For 9 crystals that contain antimony, the formation energies below were computed with PBEsol using Quantum ESPRESSO 7.5. Unlike the other columns, the mean atomic mass is fixed by the formula.

| crystal | structure | mean atomic mass (u) | formation energy (eV/atom) |
|---|---|---|---|
| Ga2SbP | Cm | 73.05 | −0.1847 |
| Al8Sb4AsP3 | R3m | 54.42 | −0.2611 |
| Sb2Te2Se | C2/m | 115.54 | −0.1499 |
| AlSbAsN | R3m | 59.42 | 0.3517 |
| Sb2O5 | Cmcm | 46.22 | −1.2285 |
| Ba2InSbO6 | P4/mmm | 60.72 | −2.1675 |
| In5Sb4As | R3m | 113.61 | −0.0877 |
| GaB3SbAs3 | R3m | 56.08 | 0.1807 |
| YSb | CsCl type | 105.33 | −0.8810 |

In this table, formation energy and mean atomic mass show no clear relation. The formation energy is highest for AlSbAsN, at 0.3517 eV/atom, and lowest for Ba2InSbO6, at −2.1675 eV/atom.